Calculated distance to the site's neighbours and change in volume per atom for point defects in crystals that contain aluminium

I ran PBE calculations in VASP 6.6.1 on 14 point defects in crystals that contain aluminium to get their distance to the site's neighbours and change in volume per atom. The table gives the results.

| crystal | crystal structure | defect | mean distance to neighbours (Å) | change in volume (%) |
|---|---|---|---|---|
| NbAlWC | P-6m2 | B-doped, cell of 32 atoms | 2.18 | 0.484 |
| AlGaSbAs | Pmm2 | Ge-doped, −3% biaxial strain in the (001) plane, cell of 32 atoms | 2.45 | −0.557 |
| AlGa5As5P | Pm | Zn-doped, cell of 24 atoms | 2.45 | −0.307 |
| Al2GaInSb4 | P-4m2 | Zn-doped, cell of 32 atoms | 2.66 | −0.365 |
| Al2InP3 | P3m1 | Pb-doped, cell of 24 atoms | 2.72 | 3.633 |
| Al4AsP3 | P-4m2 | 25% Ge, +1.5% biaxial strain in the (001) plane | 2.45 | 0.366 |
| Y3Sc2AlN6 | P2/m | S-doped, cell of 24 atoms | 2.53 | 3.751 |
| AlNi | CsCl type | Mn-doped, cell of 32 atoms | 2.52 | 0.104 |
| Al5GaN6 | P31m | Mg-doped, cell of 36 atoms | 2.05 | 1.333 |
| Al3GaPN3 | P3m1 | 8.33% Zn | 2.07 | 0.159 |
| Zr2AlN | P6_3/mmc | B-doped, cell of 32 atoms | 2.32 | 1.411 |
| Al2Ga2SiO8 | C2/m | Ge-doped, cell of 26 atoms | 1.90 | 1.488 |
| InAlN2 | Pmc2_1 | Ge-doped, +0.8% biaxial strain in the (001) plane, cell of 32 atoms | 1.95 | −0.541 |
| GaAlN2 | Cm | Ge-doped, cell of 36 atoms | 1.95 | 1.127 |

S-doped Y3Sc2AlN6 has the largest change in volume per atom in the table, 3.751 %, and Ge-doped AlGaSbAs the smallest, −0.557 %. In this set the change in volume per atom does not follow the distance to the site's neighbours in any clear way. The 3 crystals that contain arsenic have a mean change in volume per atom of −0.166 %, the others one of 1.144 %.